Calculated elastic constant C11, lattice parameter a and density of states at the Fermi level for crystals with the rock-salt structure

We ran PBE calculations in VASP for 11 crystals with the rock-salt structure, and the table shows the resulting elastic constant C11, lattice parameter a and density of states at the Fermi level.

```
crystal  C11 (GPa)  a (Å)  DOS at the Fermi level (states/eV per atom)
TaC         720.15  4.479                                          0.3
VC          642.88  4.158                                          0.6
HfN         590.45  4.535                                          0.3
TiC         512.62  4.334                                          0.2
TiSi        256.95  5.092                                          0.3
InN         251.78  4.708                                          0.0
CuO         205.41  4.246                                          0.8
YP          201.39  5.669                                          0.1
YSe         191.12  5.770                                          0.5
ScSb        151.12  5.891                                          0.2
CdTe         83.12  6.128                                          0.5
```

- The elastic constant C11 spans from 83.12 GPa for CdTe up to 720.15 GPa for TaC.
- There is a general trend in the table for the lattice parameter a to be smaller where the elastic constant C11 is higher.
- An example that goes the other way: the elastic constant C11 of HfN (590.45 GPa) is higher than that of CuO (205.41 GPa), and still HfN has a larger lattice parameter a, 4.535 Å compared with 4.246 Å.
- The mean elastic constant C11 is 625.22 GPa for the 3 crystals that contain carbon and 241.42 GPa for all the others.